### Computed density, bulk modulus and transverse speed of sound of crystals that contain niobium

We computed density, bulk modulus and transverse speed of sound with PET-OMAD-S in UPET 0.3.1 for 9 crystals that contain niobium, and the table gives the results. Unlike the other columns, the mean atomic mass needs no calculation, since the formula fixes it.

| crystal | structure | density (g/cm³) | bulk modulus (GPa) | mean atomic mass (u) | transverse speed of sound (km/s) |
|---|---|---|---|---|---|
| ScNbB4 | P6/mmm | 5.4 | 214.8 | 30 | 6.16 |
| TiNbSi2 | Cmmm | 5.5 | 146.8 | 49 | 3.25 |
| ZrNbSi2 | Pmmm | 6.1 | 149.6 | 60 | 2.92 |
| NbWMoSi6 | Fmm2 | 7.3 | 190.9 | 60 | 4.45 |
| Nb2C | P-3m1 | 7.9 | 186.8 | 66 | 2.77 |
| TaNbN2 | Amm2 | 11.8 | 307.1 | 75 | 4.08 |
| TaNbP2 | Pm | 8.0 | 163.9 | 84 | 2.62 |
| TiNbMo4 | P2/m | 9.3 | 213.2 | 87 | 2.78 |
| ZrNb2 | Fmmm | 8.1 | 116.2 | 92 | 1.58 |

- For the transverse speed of sound, the extremes are ScNbB4 (6.16 km/s) and ZrNb2 (1.58 km/s).
- On the whole, a crystal with a higher mean atomic mass usually has a lower transverse speed of sound.
- The tendency does not hold for TaNbN2 and ZrNbSi2. The mean atomic mass is 75 u for TaNbN2 and 60 u for ZrNbSi2, while the transverse speed of sound is 4.08 km/s and 2.92 km/s respectively, so the transverse speed of sound of TaNbN2 is higher.